**Films with (11-20) faces: minimum direct gap and ionisation energy**

Calculated values, HSE06@PBE in GPAW 26.7.0: minimum direct gap and ionisation energy for 10 films with (11-20) faces, one row per crystal. The crystal structures had been relaxed with PBE before these calculations.

```
crystal	crystal structure	film	minimum direct gap (eV)	ionisation energy (eV)
RbClO3(11-20)	R3m	6.1 Å	6.78	7.6
CsRbF2(11-20)	R-3m	4.2 Å	6.32	7.1
KBrO3(11-20)	R3m	12.1 Å	5.65	7.6
AlBN2(11-20)	P3m1	8.6 Å	3.89	6.0
Y2Al2SeO5(11-20)	–	11 Å, Se at the surface	3.89	7.6
CdPbTeSe(11-20)	R3m	4.4 Å	2.83	5.7
Ga3InP4(11-20)	P3m1	4.0 Å	2.74	6.2
Al3Sb2As(11-20)	P3m1	8.6 Å	1.76	5.3
SrMg2Bi2(11-20)	P-3m1	4.8 Å	1.75	4.7
KBiS2(11-20)	R-3m	6.2 Å	1.44	4.7
```

Crystals with a larger minimum direct gap mostly have a higher ionisation energy as well, though not in every case. One exception is CsRbF2(11-20): its minimum direct gap is larger than that of Y2Al2SeO5(11-20) (6.32 eV against 3.89 eV), yet its ionisation energy is lower (7.1 eV against 7.6 eV). Of all rows, RbClO3(11-20) shows the largest minimum direct gap, at 6.78 eV. The smallest minimum direct gap belongs to KBiS2(11-20), at 1.44 eV.